We calculated the minimum optical phonon frequency, formation energy and elastic constant C44 of 9 crystals of space group I4/mmm with PET-OMAD-S, using UPET 0.3.1, and collect the results in the table below.

| crystal | min. optical phonon at Γ (cm⁻¹) | formation energy (eV/atom) | C44 (GPa) |
|---|---|---|---|
| BaAl4 | 70.82 | -0.2201 | 23.2 |
| Hf3CN2 | 125.64 | -1.6860 | 134.6 |
| Ca2ZnH6 | 99.38 | -0.3998 | 38.4 |
| Bi4Sb | 35.44 | 0.0950 | 19.8 |
| SrPd2P2 | 88.45 | -0.8981 | 65.2 |
| ZrBe12 | 273.85 | -0.1684 | 108.2 |
| TaW2 | 153.82 | -0.0876 | 99.2 |
| TiAl3 | 200.64 | -0.4072 | 89.5 |
| Ta2NbC3 | 109.63 | -0.6722 | 110.2 |

A higher minimum optical phonon frequency is, for most of the crystals, accompanied by a higher elastic constant C44. Comparing TiAl3 and Ta2NbC3 shows a deviation from this behaviour, since TiAl3 combines a higher minimum optical phonon frequency (200.64 cm⁻¹ against 109.63 cm⁻¹) with an elastic constant C44 that is lower (89.5 GPa against 110.2 GPa). Values of the minimum optical phonon frequency span the interval between 35.44 cm⁻¹, found for Bi4Sb, and 273.85 cm⁻¹, found for ZrBe12.